## Point defects in crystals that contain nickel: maximum atomic spin moment, maximum shift of a host atom and outward shift of the neighbours

I calculated the maximum atomic spin moment, maximum shift of a host atom and outward shift of the neighbours of 8 point defects in crystals that contain nickel with PBE, using VASP, and collected the results in the table below.

```
crystal   crystal structure                                              defect  max. spin moment of an atom (μB)  max. shift of a host atom (Å)  mean outward shift of neighbours (Å)
Co2NiSi6              P-3m1  Co-on-Si antisite (next to 4 Co), cell of 36 atoms                               1.0                           0.03                                −0.003
Ni2Pt             CdI2 type                 Ni-on-Pt antisite, cell of 27 atoms                               0.8                           0.03                                −0.030
NiAs2O6               P-31m                 Ni-on-As antisite, cell of 27 atoms                               1.7                           0.05                                 0.025
TiAlNi6              P4/mmm                        Ti vacancy, cell of 31 atoms                               0.3                           0.06                                −0.040
Ni3Sn              P6_3/mmc                 Ni-on-Sn antisite, cell of 24 atoms                               0.6                           0.08                                −0.071
CoNiSi         half-Heusler                 Si-on-Co antisite, cell of 24 atoms                               1.1                           0.09                                −0.088
MnInNi2             Heusler                 In-on-Ni antisite, cell of 32 atoms                               3.6                           0.14                                 0.127
NiO                    R-3m                        Ni vacancy, cell of 27 atoms                               1.4                           0.19                                 0.186
```

The maximum atomic spin moment ranges from 0.3 μB for the Ti vacancy in TiAlNi6 up to 3.6 μB for the In-on-Ni antisite in MnInNi2. Crystals with a larger outward shift of the neighbours mostly have a larger maximum atomic spin moment as well. Against this tendency, the maximum atomic spin moment of the Ni-on-Pt antisite in Ni2Pt (0.8 μB) is smaller than that of the Si-on-Co antisite in CoNiSi (1.1 μB), although the Ni-on-Pt antisite in Ni2Pt has a larger outward shift of the neighbours (−0.030 Å against −0.088 Å).